Point defects in crystals that contain oxygen and their maximum atomic spin moment and gap between filled and empty levels

The table below lists maximum atomic spin moment and gap between filled and empty levels for 14 point defects in crystals that contain oxygen. All values were calculated with HSE06+D3(BJ) in the unnamed plane-wave code. The geometries come from an earlier relaxation with PBEsol. That is not the method behind the values here.

| crystal | crystal structure | defect | max. spin moment of an atom (μB) | gap between filled and empty levels (eV) |
|---|---|---|---|---|
| ZnSi2SnO7 | C2 | Sb-doped, cell of 33 atoms | 0.17 | 0.77 |
| HfTi3O8 | Cm | 4.17% N | 0.57 | 2.22 |
| Mg2Zn3CdO6 | R3 | Mg vacancy (site 2 of 2), cell of 23 atoms | 0.41 | 0.06 |
| LiTaO3 | R3c | Ru-doped, cell of 40 atoms | 1.58 | 2.63 |
| AlGaO3 | Cm | Ga vacancy (6-fold site), cell of 29 atoms | 0.64 | 0.62 |
| TaNbAl2O8 | Cm | Zn-doped, cell of 36 atoms | 0.41 | 1.17 |
| ScGaIn2O6 | R3 | Hg-doped, cell of 40 atoms | 0.15 | 0.00 |
| Ba2LaTaO6 | C2/m | Ag-doped, cell of 40 atoms | 0.34 | 1.55 |
| Lu2NbVO8 | I-4 | Li interstitial, cell of 25 atoms | 0.72 | 0.83 |
| TiSnO4 | Cmmm | V-doped, cell of 24 atoms | 0.81 | 3.09 |
| ThO2 | I4/mmm | F-doped, −2% biaxial strain in the (001) plane, cell of 24 atoms | 0.03 | 0.00 |
| NbVO5 | Cc | Cl-doped, cell of 28 atoms | 0.66 | 2.20 |
| MgZnO2 | C2/m | Mg vacancy, cell of 47 atoms | 0.24 | 0.00 |
| ScAlO3 | R3c | Sc vacancy, cell of 39 atoms | 0.61 | 0.53 |

Crystals with a larger gap between filled and empty levels mostly have a larger maximum atomic spin moment as well. It is a tendency, not a strict rule. Against this, HfTi3O8 with 4.17% N has a larger gap between filled and empty levels than the Li interstitial in Lu2NbVO8 (2.22 eV against 0.83 eV). Its maximum atomic spin moment, 0.57 μB, is smaller than that of the Li interstitial in Lu2NbVO8, 0.72 μB. For the 3 crystals that contain zinc, I get a mean gap between filled and empty levels of 0.28 eV. The remaining ones give 1.35 eV.